This table holds defect formation energy, maximum shift of a host atom and outward shift of the neighbours of 16 point defects in crystals that contain selenium. Each value is a MACE-MPA-0+D3(BJ) result from MACE.

```
crystal,crystal structure,defect,defect formation energy (eV),max. shift of a host atom (Å),mean outward shift of neighbours (Å)
HfSeS,P3m1,"Hf vacancy (next to 6 Se), cell of 35 atoms",7.1,0.234,-0.115
Cd3SeS2,P3m1,"S-on-Se antisite, cell of 24 atoms",-0.3,0.106,-0.077
Sb2Te2Se,P1,"Se vacancy (6-fold site), cell of 29 atoms",1.7,0.130,-0.067
GaIn3Se3S,P3m1,"Se-on-S antisite, cell of 32 atoms",0.1,0.040,0.039
Sn2Se3S,P3m1,"Sn-on-S antisite, cell of 24 atoms",1.0,0.255,-0.012
WMo3Te2Se6,P3m1,"W-on-Mo antisite (site 1 of 3), cell of 36 atoms",0.5,0.026,0.004
Al2SeS,P-6m2,"Al-on-S antisite, cell of 32 atoms",3.8,0.381,0.359
WMoSe4,P-6m2,"Mo-on-W antisite, cell of 24 atoms",-0.4,0.123,0.003
GaSe,R3m,"Ga vacancy (site 1 of 2), cell of 27 atoms",2.3,1.171,-0.351
MgZnCd4Se6,Pm,"Se vacancy (site 2 of 6), cell of 23 atoms",2.6,0.740,-0.347
GaInSe2,P3m1,"Ga-on-In antisite (site 3 of 3), cell of 36 atoms",-0.3,0.178,-0.149
In2SeS,P-3m1,"S-on-In antisite (next to 1 In and 3 S), cell of 32 atoms",2.2,0.587,0.056
Sb4Te5Se,–,"Se-on-Te antisite (site 2 of 3), sheet, cell of 20 atoms",-0.3,0.032,-0.011
BiSbTe2Se,C2/m,"Se-on-Bi antisite, cell of 30 atoms",1.3,0.174,-0.011
Zn3HgTe2Se2,Pmm2,"Te vacancy (next to 2 Hg and 2 Zn), cell of 31 atoms",1.4,1.014,-0.340
Al2Se3,Cc,"Se vacancy (site 1 of 3), cell of 29 atoms",1.1,0.530,-0.425
```

The maximum shift of a host atom ranges from 0.026 Å for the W-on-Mo antisite in WMo3Te2Se6 to 1.171 Å for the Ga vacancy in GaSe. The table shows a tendency: a higher defect formation energy goes mostly with a larger maximum shift of a host atom. The tendency does not always hold. For the Hf vacancy in HfSeS, the defect formation energy is higher than for the Te vacancy in Zn3HgTe2Se2 (7.1 eV against 1.4 eV), and still its maximum shift of a host atom is smaller (0.234 Å against 1.014 Å). Likewise, the Se vacancy in Sb2Te2Se does not follow the rule when set against the Sn-on-S antisite in Sn2Se3S. Its defect formation energy is higher (1.7 eV against 1.0 eV), but its maximum shift of a host atom is smaller (0.130 Å against 0.255 Å). All defects here are neutral, and atoms are exchanged with the pure elements.